**Computed distance to the site's neighbours and change in volume per atom of selected point defects in crystals that contain bismuth**

Calculations with PET-OMAD-S in UPET 0.3.1 provide the distance to the site's neighbours and change in volume per atom of the 11 point defects in crystals that contain bismuth compiled below.

\begin{tabular}{lrrrr}
\hline
crystal & crystal structure & defect & mean distance to neighbours (Å) & change in volume (\%) \\
\hline
BiVO4 & I4\_1/a & Mg-doped, cell of 24 atoms & 2.338 & -5.0 \\
InBi & P4/nmm & 25\% Sn & 3.188 & -3.0 \\
MgBi2O6 & P4\_2/mnm & Ti-doped, cell of 36 atoms & 1.981 & -2.1 \\
GaBi & zinc blende & S-doped, cell of 32 atoms & 2.521 & -1.9 \\
CdSnBiP & R3m & Ga-doped, cell of 28 atoms & 2.294 & -1.8 \\
KBi2 & I4\_1/amd & 12.5\% Sr, +3.6\% biaxial strain in the (001) plane & 3.970 & -0.4 \\
Ga2BiSb & R3m & 25\% Te & 2.770 & 0.0 \\
LiBi & P4/mmm & 12.5\% Zn & 3.197 & 0.1 \\
BaBiO3 & C2/m & 8.33\% C & 2.225 & 0.4 \\
Al2BiP & R-3m & 5.56\% Hf, −1.2\% biaxial strain in the (0001) plane & 2.556 & 0.4 \\
Pt3Bi2S2 & I2\_13 & Br-doped, cell of 28 atoms & 2.554 & 1.3 \\
\hline
\end{tabular}

Within the present data, the distance to the site's neighbours gives no clear indication of the change in volume per atom.